**Results for crystals that contain caesium: band gaps**

The values in this table were calculated, not taken from elsewhere: band gaps for 18 crystals that contain caesium, from PBEsol runs in GPAW. Unlike the other columns, the mean atomic mass came from the formula alone.

| crystal | band gap (eV) | mean atomic mass (u) |
|---|---|---|
| Cs2HgSe (P4/mmm) | 0.000 | 136.35 |
| Cs2BaSnI6 (P4/m) | 1.501 | 128.33 |
| Cs4SnTe2S2 (Cmm2) | 1.535 | 107.74 |
| Cs2AgAsBr6 (P4/mmm) | 0.000 | 92.80 |
| Cs2Ni3P2I2 (Fmm2) | 1.253 | 84.18 |
| CsTlSn2Cl6 (P4/mmm) | 0.525 | 78.74 |
| Cs2AuO4 (I4/mmm) | 0.000 | 75.26 |
| CsYCdN2 (P-4m2) | 0.225 | 72.45 |
| Cs2AgSbCl6 (P4/mmm) | 0.000 | 70.81 |
| CsInO2 (P6_3/mmc) | 2.131 | 69.93 |
| CsRb3CuIrC4 (P3m1) | 0.757 | 69.31 |
| CsCuSnN2 (P-4m2) | 0.000 | 68.64 |
| CsPd2O3 (R-3m) | 0.479 | 65.62 |
| CsAgGe2Cl6 (P4/mmm) | 0.000 | 59.87 |
| CsNb2TlO7 (P4/mmm) | 0.000 | 57.74 |
| CsKSnCl6 (F-43m) | 2.483 | 55.94 |
| CsNa2CuS2 (P4mm) | 0.473 | 51.09 |
| CsCrF3 (C2/m) | 0.653 | 48.38 |

The mean atomic mass did not follow the band gap in any clear way here. For the 3 crystals that contain silver, the band gap averaged 0.000 eV, compared with 0.801 eV for the remaining ones.